# Calculated electron affinity and band gap for films that contain aluminium

The table below lists the electron affinity and band gap of 11 films that contain aluminium, calculated with PBE0@PBE in GPAW. Prior to these calculations, the structures had been relaxed with PBEsol.

| crystal | crystal structure | film | electron affinity (eV) | band gap (eV) |
|---|---|---|---|---|
| Li4TaAlO6(010) | Amm2 | 5.2 Å | 0.9 | 5.886 |
| LiAlO2(11-20) | R-3m | 5.6 Å | 1.7 | 5.879 |
| AlN(001) | rock salt | 10.1 Å | 0.9 | 5.137 |
| GaAlN2(11-20) | P3m1 | 6.3 Å | 2.9 | 4.259 |
| GaAl3N4(100) | Pmn2_1 | 4.7 Å | 2.9 | 3.798 |
| Al4N3F3(100) | C2 | 12.2 Å | 2.5 | 3.651 |
| YAlN2(11-20) | P3m1 | 3.4 Å | 1.5 | 3.331 |
| AlP(11-20) | wurtzite | 7.7 Å | 3.4 | 3.263 |
| InAlN2(11-20) | P3m1 | 9.9 Å | 3.7 | 2.752 |
| Al2GaIn3N6(010) | Cm | 14.9 Å | 3.9 | 2.423 |
| Al2GaIn3As3P3(010) | Cm | 12.3 Å | 3.5 | 2.422 |

Ordering the crystals by band gap shows that the electron affinity mostly runs the other way. Those with a larger band gap usually have a smaller electron affinity. A counterexample is provided by GaAlN2(11-20) and YAlN2(11-20). The former has the larger band gap, 4.259 eV as opposed to 3.331 eV, but the larger electron affinity, 2.9 eV as opposed to 1.5 eV.